Table of band gaps for crystals that contain sulfur

The values in the following table are the band gaps of 7 crystals that contain sulfur. I obtained them from SCAN0 calculations carried out in VASP. The structures used here had been relaxed beforehand with HSE06, not with the method of the calculations themselves. The mean atomic mass in the table is not a result of the calculations. It follows directly from the formula.

| crystal | mean atomic mass (u) | band gap (eV) |
|---|---|---|
| GaCd2AuS4 (I-42m) | 77 | 2.23 |
| GaCd2AgS4 (I-42m) | 66 | 2.96 |
| In2S3 (R-3c) | 65 | 2.44 |
| AlGaAg2S4 (P222_1) | 55 | 3.60 |
| CdCu2GeS4 (Aem2) | 55 | 2.31 |
| Mg2AlAgS4 (Aem2) | 39 | 3.75 |
| Mg2AlAgS4 (I-42m) | 39 | 4.57 |

I find the largest band gap for Mg2AlAgS4 (I-42m) and the smallest for GaCd2AuS4, at 4.57 eV and 2.23 eV respectively. On the whole, the mean atomic mass is lower where the band gap is larger.

Compare GaCd2AgS4 and CdCu2GeS4. Although the band gap of GaCd2AgS4 (2.96 eV) is larger than that of CdCu2GeS4 (2.31 eV), the mean atomic mass of GaCd2AgS4 (66 u) is higher than that of CdCu2GeS4 (55 u). A mean band gap of 3.97 eV for the 3 crystals that contain aluminium stands against a mean of 2.48 eV for all others.